**Comparison of point defects in crystals that contain carbon by substitution energy, distance to the site's neighbours and change in volume per atom**

All values below come from MACE-MPA-0+D3(BJ) calculations in MACE and give the substitution energy, distance to the site's neighbours and change in volume per atom of 12 point defects in crystals that contain carbon.

| crystal | crystal structure | defect | substitution energy (eV) | mean distance to neighbours (Å) | change in volume (%) |
|---|---|---|---|---|---|
| C | Ia-3 | B-doped, cell of 32 atoms | 0.73 | 1.6308 | 0.389 |
| SnC | zinc blende | Ga-doped, cell of 32 atoms | −0.14 | 2.0789 | −1.820 |
| Si3Sn2C5 | R3m | Ga-doped, cell of 30 atoms | 0.94 | 2.0758 | 1.037 |
| SiC | zinc blende | N-doped, cell of 32 atoms | −1.27 | 1.9282 | −0.620 |
| MgCO3 | R-3c | N-doped, cell of 30 atoms | 4.72 | 1.2809 | 1.255 |
| GeC | P3m1 | P-doped, cell of 30 atoms | 0.26 | 2.2500 | 3.505 |
| HfSiC2 | P3m1 | Al-doped, cell of 32 atoms | 0.77 | 2.0954 | 1.315 |
| Na2PdC2 | P-3m1 | As-doped, cell of 30 atoms | 1.52 | 1.7057 | 3.737 |
| Mg2C3 | Pnnm | Y-doped, cell of 40 atoms | −1.30 | 2.4046 | 0.879 |
| LiC | Immm | Ga-doped, cell of 32 atoms | 2.99 | 1.8453 | 2.582 |
| Si5SnC6 | P3m1 | P-doped, cell of 36 atoms | 1.10 | 1.8272 | −0.353 |
| ZrSiC2 | R3m | Al-doped, cell of 28 atoms | 0.14 | 2.1622 | 1.259 |

The substitution energy ranges from −1.30 eV for Y-doped Mg2C3 to 4.72 eV for N-doped MgCO3. Crystals with a larger distance to the site's neighbours tend to have a lower substitution energy. Compare P-doped GeC with N-doped SiC: the distance to the site's neighbours of P-doped GeC is larger at 2.2500 Å (against 1.9282 Å), but its substitution energy of 0.26 eV is higher than the −1.27 eV of N-doped SiC.